**Computed volume per atom, effective electron mass and band gap, crystals of four elements**

The table below lists the volume per atom, effective electron mass and band gap of 10 crystals of four elements, which I calculated with LAK in VASP.

```
crystal     structure  volume per atom (Å³)  electron mass (mₑ)  band gap (eV)
LaScAl2O6         R32                 10.47                 2.1          4.262
BaHf2PbO6      P4/mmm                 14.51                 0.7          4.067
TaNbP2O10        P4mm                 12.12                 1.7          3.720
YInH6O6           P-6                  8.64                 0.4          3.538
TiSnPb2O6         R3m                 13.34                 1.2          3.108
Sr2BiSbO6        C2/m                 15.08                 0.4          2.875
HfTi2Pb3O9       P4mm                 13.68                 1.0          2.214
K2Ca2BiAs        P4mm                 37.47                 0.2          1.259
CaMg2BiP         P3m1                 26.06                 0.4          0.954
La2ScBiO6       Fm-3m                 15.83                 0.9          0.462
```

On the whole, the band gap is smaller where the volume per atom is larger. BaHf2PbO6 and YInH6O6 go against this. BaHf2PbO6 has the larger volume per atom of the two, 14.51 Å³ compared with 8.64 Å³, but its band gap, 4.067 eV, is larger than the 3.538 eV of YInH6O6.

I see the same break in the pattern for K2Ca2BiAs compared with La2ScBiO6. K2Ca2BiAs has a larger volume per atom, 37.47 Å³ to 15.83 Å³, while its band gap (1.259 eV) is larger than that of La2ScBiO6 (0.462 eV). The 4 crystals that contain bismuth have a mean volume per atom of 23.61 Å³, the others one of 12.13 Å³.